The table below lists the band gap and electron affinity of 7 films with (110) faces, calculated with PBEsol+D3(BJ) in GPAW 26.7.0. Structural relaxation had been performed separately, with PBEsol, before the values reported here were computed.

| crystal | crystal structure | film | band gap (eV) | electron affinity (eV) |
|---|---|---|---|---|
| SiO2(110) | C222_1 | 4.4 Å | 5.519 | 2.834 |
| Na2HF(110) | P4/mmm | 7.0 Å | 3.759 | 0.695 |
| Na4H3F(110) | P4/mmm | 7.1 Å | 3.468 | 0.766 |
| Cd2As2O7(110) | – | 11 Å, O at the surface | 1.891 | 5.260 |
| LiInSe2(110) | I-42d | 6.3 Å | 1.806 | 3.749 |
| GaN(110) | zinc blende | 7.9 Å | 1.614 | 4.212 |
| MgCdSe2(110) | Pmn2_1 | 7.6 Å | 1.040 | 4.494 |

The crystals Cd2As2O7(110) and Na2HF(110) mark the two ends of the range in electron affinity, with 5.260 eV and 0.695 eV, respectively. In general, the electron affinity is smaller where the band gap is larger. The trend does not hold for all pairs. The band gap of Cd2As2O7(110) is larger than that of GaN(110) (1.891 eV against 1.614 eV), but its electron affinity is larger (5.260 eV against 4.212 eV).